Below you'll find 13 films with (110) faces with their mean nearest-neighbour distance, work function and surface energy. These are calculated values. The method was PBE, run in VASP.

```
crystal       crystal structure    film  mean nearest-neighbour distance (Å)  work function (eV)  surface energy (J/m²)
CsRb(110)             CsCl type  20.3 Å                                 5.09               2.156                  0.073
SnTe(110)             rock salt  11.3 Å                                 3.09               4.396                  0.315
CdAuSb(110)        half-Heusler  11.8 Å                                 2.84               4.469                  0.457
Ca2LiMg(110)            Heusler  11.2 Å                                 3.32               2.962                  0.503
Li2LuMg(110)            Heusler  12.5 Å                                 2.98               3.341                  0.732
Al2Au(110)         antifluorite   4.3 Å                                 2.60               4.470                  1.059
AlCu(110)                P4/mmm  10.3 Å                                 2.60               4.514                  1.123
ZnPt(110)                P4/mmm  12.2 Å                                 2.67               4.690                  1.506
NiPt(110)                P4/mmm  15.4 Å                                 2.62               5.274                  2.022
MnFeNi2(110)               P4mm   3.5 Å                                 2.42               4.542                  2.069
NbP(110)                 I4_1md   7.1 Å                                 2.47               3.948                  2.181
Co(110)                     fcc  10.0 Å                                 2.40               4.372                  2.416
NiPtRu2(110)               P4mm   7.6 Å                                 2.54               5.083                  2.464
```

The mean nearest-neighbour distance of CsRb(110) is the largest here, 5.09 Å. The mean nearest-neighbour distance of Co(110) is the smallest, 2.40 Å. Surface energy and mean nearest-neighbour distance mostly move in opposite directions. Where the surface energy is higher, the mean nearest-neighbour distance is usually smaller. Compare ZnPt(110) with Al2Au(110). ZnPt(110) has the higher surface energy of the two, 1.506 J/m² against 1.059 J/m². Its mean nearest-neighbour distance is still larger, 2.67 Å against 2.60 Å. Another exception is NiPtRu2(110) compared with MnFeNi2(110). NiPtRu2(110) has the higher surface energy, at 2.464 J/m² against 2.069 J/m². Its mean nearest-neighbour distance is nonetheless larger, at 2.54 Å against 2.42 Å for MnFeNi2(110).